With PBE in VASP 6.6.1, we calculate the density of states near the Fermi level, maximum atomic spin moment and degree of spin polarisation near the Fermi level of 9 crystals that contain titanium and list them below. Unlike the other columns, the mean atomic mass is not a calculated result but follows from the formula.

```
crystal        structure  DOS within 0.2 eV of the Fermi level (states/eV per atom)  max. spin moment of an atom (μB)  mean atomic mass (u)  degree of spin polarisation (%)
TiVSi       half-Heusler                                                        1.1                              2.29                    42                             24.8
Ba2TiRuO6           C2/m                                                        0.3                              1.31                    52                             35.4
TiAl4Co2Mo          Pmm2                                                        0.9                              1.13                    46                             15.5
TiOF                R-3m                                                        0.7                              0.92                    28                             99.7
CsTiSeO             Pmm2                                                        0.5                              0.77                    69                             90.5
TiCo4Ge            P-6m2                                                        1.0                              0.46                    59                             17.1
Zr2TiS6             Immm                                                        0.4                              0.22                    47                             54.3
TiMo              P4/mmm                                                        1.3                              0.20                    72                              5.5
Ti2W2C3N            Fmm2                                                        0.7                              0.14                    64                              6.1
```

Where the mean atomic mass is higher, the maximum atomic spin moment tends to be smaller. Ba2TiRuO6 and TiOF break the tendency. The mean atomic mass is higher for Ba2TiRuO6 (52 u, against 28 u), while the maximum atomic spin moment is larger for Ba2TiRuO6 (1.31 μB, against 0.92 μB).